Listed here are 11 point defects in crystals that contain nitrogen with their substitution energy, distance to the site's neighbours and change in volume per atom, all calculated at the PET-OMAD-S level using UPET.

```
crystal     crystal structure                      defect  substitution energy (eV)  mean distance to neighbours (Å)  change in volume (%)
CaN2                   I4/mmm  Sr-doped, cell of 24 atoms                      0.21                            2.618                   2.4
Ti2NbCN2                 P3m1  Se-doped, cell of 24 atoms                      2.62                            2.430                   5.8
NbMo3C2N2                P3m1   P-doped, cell of 32 atoms                      0.13                            2.331                   2.8
Hf2InN               P6_3/mmc  Zr-doped, cell of 32 atoms                     -0.23                            2.285                   0.2
LiZnN            half-Heusler  Cd-doped, cell of 48 atoms                      3.61                            2.267                   3.6
Zr3NbC2N2                R-3m  Mo-doped, cell of 32 atoms                      1.46                            2.245                  -0.5
Sc2Al2InN5                R3m  Ge-doped, cell of 40 atoms                      0.08                            2.126                  -1.2
Nb8N5                    Cmmm   W-doped, cell of 26 atoms                      1.46                            2.126                  -0.7
AlIn5N6                  P3m1  Sn-doped, cell of 36 atoms                     -0.06                            2.078                  -0.1
Al3Ga2InN6                 Cm  Mg-doped, cell of 24 atoms                      0.99                            2.027                   1.5
GaN               zinc blende  Si-doped, cell of 32 atoms                     -1.47                            1.787                  -1.2
```

Crystals with a larger distance to the site's neighbours tend to have a larger change in volume per atom as well. One exception is Mo-doped Zr3NbC2N2, whose distance to the site's neighbours of 2.245 Å is larger than the 2.027 Å of Mg-doped Al3Ga2InN6, whilst its change in volume per atom, -0.5 %, is smaller than 1.5 %. Sr-doped CaN2 and Cd-doped LiZnN go against the tendency too. Although the distance to the site's neighbours of Sr-doped CaN2 (2.618 Å) is larger than that of Cd-doped LiZnN (2.267 Å), the change in volume per atom of Sr-doped CaN2 (2.4 %) is smaller than that of Cd-doped LiZnN (3.6 %). The largest distance to the site's neighbours belongs to Sr-doped CaN2 (2.618 Å), the smallest distance to the site's neighbours to Si-doped GaN (1.787 Å).